# Calculated Fermi velocity, density of states near the Fermi level and lattice parameter a of crystals with the fluorite structure

Using Quantum ESPRESSO, I obtained the Fermi velocity, density of states near the Fermi level and lattice parameter a of 16 crystals with the fluorite structure at the PBEsol level. These calculated values are listed in the table. Unlike the other columns, the mean atomic mass is not a result of the calculations but is fixed by the formula.

| crystal | mean Fermi velocity (×10⁵ m/s) | DOS within 0.2 eV of the Fermi level (states/eV per atom) | mean atomic mass (u) | a (Å) |
|---|---|---|---|---|
| GePb2 | 7.89 | 0.3 | 162.3 | 7.083 |
| SiPb2 | 7.96 | 0.4 | 147.5 | 6.980 |
| PtGe2 | 7.46 | 0.4 | 113.4 | 5.991 |
| PdGe2 | 8.79 | 0.4 | 83.9 | 5.981 |
| CoMo2 | 3.37 | 1.3 | 83.6 | 5.663 |
| IrSi2 | 8.16 | 0.3 | 82.8 | 5.674 |
| RuGe2 | 4.59 | 0.8 | 82.1 | 5.859 |
| WSi2 | 4.84 | 0.8 | 80.0 | 5.835 |
| AuO2 | 3.38 | 0.8 | 76.3 | 5.119 |
| ZnGa2 | 13.15 | 0.3 | 68.3 | 5.971 |
| TaH2 | 5.47 | 0.4 | 61.0 | 4.493 |
| SbO2 | 3.74 | 0.5 | 51.3 | 5.253 |
| MoSi2 | 4.46 | 0.8 | 50.7 | 5.797 |
| RhO2 | 4.57 | 0.5 | 45.0 | 4.854 |
| NbH2 | 5.39 | 0.3 | 31.6 | 4.515 |
| VH2 | 3.56 | 0.5 | 17.7 | 4.164 |

I observe a general tendency for the Fermi velocity to be lower in crystals whose density of states near the Fermi level is higher, with some exceptions. An exception is SiPb2: its density of states near the Fermi level of 0.4 states/eV per atom is higher than that of NbH2 (0.3 states/eV per atom), but its Fermi velocity is higher, 7.96 ×10⁵ m/s compared with 5.39 ×10⁵ m/s.